## Longitudinal speed of sound, Young's modulus and volume per atom across crystals of two elements, as calculated

The longitudinal speed of sound, Young's modulus and volume per atom shown for these 11 crystals of two elements are calculated values, obtained with PBEsol in CP2K.

```
crystal    structure  longitudinal speed of sound (km/s)  Young's modulus (GPa)  volume per atom (Å³)
AlN        NiAs type                                11.0                  435.7                 8.579
MoSi2         P6_222                                 8.3                  388.4                13.350
NbSi2         P6_222                                 8.2                  352.7                14.544
ScAl2    cubic Laves                                 7.9                  173.9                17.969
Ge3N4          I-43d                                 7.3                  244.4                11.637
ZnO        rock salt                                 6.3                  178.1                 9.844
TiPd3     Cu3Au type                                 5.8                  268.6                14.568
LiSc       CsCl type                                 5.5                   50.6                20.759
AlPt           P2_13                                 4.9                  216.4                14.565
Cu2O           Pn-3m                                 4.6                   16.5                12.902
ZnSe     zinc blende                                 4.4                   76.1                22.758
```

A higher longitudinal speed of sound generally goes with a higher Young's modulus here, although individual crystals may not follow it. The rule does not hold for every pair. ScAl2 has a higher longitudinal speed of sound than TiPd3 (7.9 km/s against 5.8 km/s), yet a lower Young's modulus (173.9 GPa against 268.6 GPa). At the top stands AlN, whose Young's modulus of 435.7 GPa is the highest in the table. At the other end lies Cu2O, at 16.5 GPa.